## Calculated Drude plasma energy, elastic constant C12, density and c-axis product of resistivity and mean free path for crystals of space group P4/mmm

This table gathers the Drude plasma energy, elastic constant C12, density and c-axis product of resistivity and mean free path of 6 crystals of space group P4/mmm, all computed at the PBEsol level with VASP.

| crystal | Drude plasma energy (eV) | C12 (GPa) | density (g/cm³) | c-axis product of resistivity and mean free path (×10⁻¹⁶ Ω m²) |
|---|---|---|---|---|
| TiAl2Ag | 4.391 | 51.6 | 5.540 | 10.1 |
| FePt | 6.614 | 89.2 | 15.646 | 10.1 |
| NbAl2Ir | 5.405 | 162.6 | 9.359 | 20.3 |
| TaNb2Ru3 | 5.480 | 193.3 | 11.957 | 8.0 |
| W3Mo | 7.684 | 230.4 | 17.195 | 7.7 |
| NiPt2Ru | 6.913 | 246.4 | 16.884 | 5.0 |

The ranking by density and the ranking by Drude plasma energy coincide entry for entry. The density ranges from 5.540 g/cm³ for TiAl2Ag to 17.195 g/cm³ for W3Mo.